For this screening we calculated the volume per atom, maximum zone-centre phonon frequency without LO shift and Poisson's ratio of 6 crystals that contain lithium using SevenNet-0 as implemented in SevenNet, and the results are collected in the table.

```
crystal             volume per atom (Å³)  max. phonon at Γ, no LO shift (cm⁻¹)  Poisson's ratio
Li2TaNbSe6 (R3)                   22.724                                 256.0             0.41
LiAgCl2 (Pmn2_1)                  24.450                                 325.3             0.39
LiInO (C2/m)                      16.835                                 609.2             0.38
Li2CoGeO4 (P2/m)                   9.218                                 549.3             0.33
Li3AgO3 (P4_2/mnm)                11.090                                 548.3             0.30
Li2AlGaO4 (C2/m)                   8.744                                 590.2             0.27
```

There is a general tendency for a larger volume per atom to come with a higher Poisson's ratio, with some exceptions. Not every crystal fits, though. Li2TaNbSe6 has a Poisson's ratio of 0.41 against 0.39 for LiAgCl2, but its volume per atom, at 22.724 Å³, is smaller than the 24.450 Å³ of LiAgCl2. At the top of the range, the Poisson's ratio of Li2TaNbSe6 is highest, at 0.41. At the bottom sits Li2AlGaO4, with 0.27.